We calculate the density and lattice parameter a of 8 crystals with the spinel structure that contain selenium with PET-MAD-S 1.6 in UPET 0.3.1 and collect the values in the table below. Unlike the other columns, the mean atomic mass follows directly from the formula.

```
crystal   density (g/cm³)    a (Å)  mean atomic mass (u)
CaY2Se4             4.117  11.9864                 76.25
Y2CdSe4             4.979  11.7374                 86.59
Na2WSe4             4.653  11.5924                 77.96
In2CdSe4            5.867  11.4208                 93.99
MgSc2Se4            4.093  11.1759                 61.44
Sc2ZnSe4            4.705  10.9978                 67.31
Al2CdSe4            5.006  10.8571                 68.89
MgAl2Se4            4.212  10.7527                 56.31
```

The lattice parameter a peaks at 11.9864 Å for CaY2Se4 and bottoms out at 10.7527 Å for MgAl2Se4. In most pairs of crystals, the one with the larger lattice parameter a also has the higher mean atomic mass. CaY2Se4 and In2CdSe4 go against this tendency: CaY2Se4 has the larger lattice parameter a (11.9864 Å against 11.4208 Å), yet its mean atomic mass is lower (76.25 u against 93.99 u).